The following table gives calculated values for the mean nearest-neighbour distance and surface energy of 13 films with (110) faces that contain cadmium. The calculations were carried out in UPET 0.3.1 with PET-OMat-S.

```
crystal         crystal structure   film  mean nearest-neighbour distance (Å)  surface energy (J/m²)
Ti2Cd(110)                 I4/mmm  8.1 Å                                2.813                    1.5
ZnCdPt2(110)               P4/mmm  4.1 Å                                2.724                    1.2
Mn2CdSi(110)               P4/mmm  3.9 Å                                2.559                    1.1
ZrCd2(110)                 I4/mmm  4.4 Å                                3.026                    1.0
Cd2Ni3Sn2(110)               C2/m  3.9 Å                                2.507                    1.0
CdRh2Sn(110)              Heusler  9.0 Å                                2.737                    0.9
LiInCdNi(110)               F-43m  9.0 Å                                2.701                    0.9
CdO(110)              zinc blende  5.5 Å                                2.139                    0.7
CdAg2(110)                   Immm  9.8 Å                                2.962                    0.6
CdGeAs2(110)                I-42d  4.2 Å                                2.448                    0.4
CdS(110)              zinc blende  8.3 Å                                2.508                    0.3
Na2CdPb(110)                F-43m  5.3 Å                                3.113                    0.2
CdTe(110)             zinc blende  9.1 Å                                2.816                    0.2
```

For the crystals listed, mean nearest-neighbour distance and surface energy appear to be unrelated. The crystals Cd2Ni3Sn2(110) and CdS(110) agree closely in mean nearest-neighbour distance (2.507 Å against 2.508 Å) but differ markedly in surface energy (1.0 J/m² against 0.3 J/m²). The mean nearest-neighbour distance ranges from 2.139 Å for CdO(110) to 3.113 Å for Na2CdPb(110).